Point defects in crystals that contain germanium, with change in volume per atom and distance to the site's neighbours

We calculated the change in volume per atom and distance to the site's neighbours of 7 point defects in crystals that contain germanium with PET-OMat-S, using UPET. The table collects the results.

| crystal | crystal structure | defect | change in volume (%) | mean distance to neighbours (Å) |
|---|---|---|---|---|
| ZnGeO3 | R3c | Si-doped, cell of 40 atoms | -1.553 | 1.85 |
| Ni3PtSiGe | P3m1 | 25% Pd | -0.786 | 2.56 |
| Ni2Pd2SiGe3 | Pm | 12.5% Mn, +3% biaxial strain in the (001) plane | 0.402 | 2.68 |
| SiGe2Pb | P-4m2 | 12.5% Ga | 0.432 | 2.53 |
| Co3PdSi3Ge | R3 | Sb-doped, cell of 32 atoms | 2.095 | 2.74 |
| Si7Ge | C2/m | 7.14% In | 3.937 | 2.58 |
| YNbGe2O8 | I-4 | In-doped, cell of 24 atoms | 6.142 | 2.16 |

Sorting by change in volume per atom does not bring the distance to the site's neighbours into any clear order. The distance to the site's neighbours ranges from 1.85 Å for Si-doped ZnGeO3 up to 2.74 Å for Sb-doped Co3PdSi3Ge.